Transverse speed of sound, Young's modulus, effective electron mass and Poisson's ratio of crystals that contain rubidium, calculated values

The following table gives the transverse speed of sound, Young's modulus, effective electron mass and Poisson's ratio for 8 crystals that contain rubidium. These values come from LDA calculations carried out in CP2K.

```
crystal	structure	transverse speed of sound (km/s)	Young's modulus (GPa)	electron mass (mₑ)	Poisson's ratio
RbSnAs	P6_3mc	2.0	47.29	0.132	0.25
RbKSn2O3	R-3m	2.2	55.90	0.220	0.25
Rb2Ca2SbAs	P4mm	1.8	29.24	0.225	0.29
RbCdBr3	cubic perovskite	1.8	37.24	0.135	0.31
RbKTe	half-Heusler	1.4	16.42	0.283	0.32
Rb2Te	antifluorite	1.3	15.20	0.283	0.33
CsRbAgSbCl6	F-43m	1.8	34.42	0.347	0.35
RbKAlAgF6	F-43m	2.0	48.83	0.643	0.38
```

- Where the Poisson's ratio is higher, the effective electron mass is usually larger too.
- The trend does not hold for RbCdBr3 and RbKSn2O3. Although the Poisson's ratio of RbCdBr3 is higher (0.31 compared with 0.25), its effective electron mass is smaller, at 0.135 mₑ against 0.220 mₑ.
- The 3 crystals that contain potassium have a mean effective electron mass of 0.382 mₑ, compared with 0.224 mₑ for the others.
- Values of the effective electron mass lie between 0.132 mₑ, for RbSnAs, and 0.643 mₑ, for RbKAlAgF6.